Calculations with PBEsol, performed in VASP 6.6.1, provide the Young's modulus, density and Debye temperature of the 9 crystals of the Cu3Au type that contain iridium shown below. The chemical formula fixes the mean atomic mass, so this quantity requires no calculation.

```
crystal  Young's modulus (GPa)  mean atomic mass (u)  density (g/cm³)  elastic Debye temperature (K)
Rh3Ir                      481                 125.2            15.26                            491
VIr3                       584                 156.9            19.05                            487
RhIr3                      561                 169.9            20.26                            458
TiIr3                      473                 156.1            18.39                            438
Ir3Si                      392                 151.2            18.38                            398
PdIr3                      414                 170.8            20.01                            388
ScIr3                      332                 155.4            17.41                            367
AgIr3                      312                 171.1            19.44                            336
Pt3Ir                      293                 194.4            21.84                            305
```

At 491 K, Rh3Ir has the highest Debye temperature in the table, and Pt3Ir, at 305 K, has the lowest. In most cases, a crystal with a higher Young's modulus than another also has the higher Debye temperature of the two. The tendency does not hold for VIr3 and Rh3Ir: VIr3 has the higher Young's modulus of the two, 584 GPa against 481 GPa, but its Debye temperature, 487 K, is lower than that of Rh3Ir, 491 K.